Calculated values of transverse speed of sound and c-axis product of resistivity and mean free path for 17 crystals that contain carbon follow. Method: PBEsol, program: unnamed code.

\begin{tabular}{lrrr}
\hline
crystal & structure & transverse speed of sound (km/s) & c-axis product of resistivity and mean free path (×10⁻¹⁶ Ω m²) \\
\hline
Nb2WCN2 & P3m1 & 4.679 & 91.6 \\
Ta2NbCN2 & P-6m2 & 4.150 & 37.6 \\
ZrWC & P3m1 & 2.454 & 31.3 \\
Mo2AlC & P-6m2 & 4.159 & 30.2 \\
TiNb2CN2 & I4/mmm & 4.764 & 26.4 \\
Zr2MoC2N & P3m1 & 4.731 & 24.4 \\
Hf2VCN2 & P3m1 & 3.923 & 19.0 \\
TaMo2C2N & P-3m1 & 3.695 & 15.4 \\
Ta3WC2 & P3m1 & 3.146 & 13.6 \\
TaSiC2 & R3m & 3.414 & 12.5 \\
ZrTaCN & P3m1 & 3.940 & 11.4 \\
TaVC2 & R-3m & 4.641 & 11.2 \\
TaNbC2 & P-4m2 & 2.897 & 10.6 \\
ZrTaC2 & R-3m & 4.435 & 9.6 \\
TaNbC2 & P-3m1 & 3.972 & 8.1 \\
NbC & NiAs type & 4.273 & 5.0 \\
HfAlC2 & P-6m2 & 2.938 & 4.3 \\
\hline
\end{tabular}

Of all entries, TiNb2CN2 reaches the highest transverse speed of sound (4.764 km/s), while ZrWC has the lowest (2.454 km/s). C-axis product of resistivity and mean free path and transverse speed of sound look unrelated across these entries.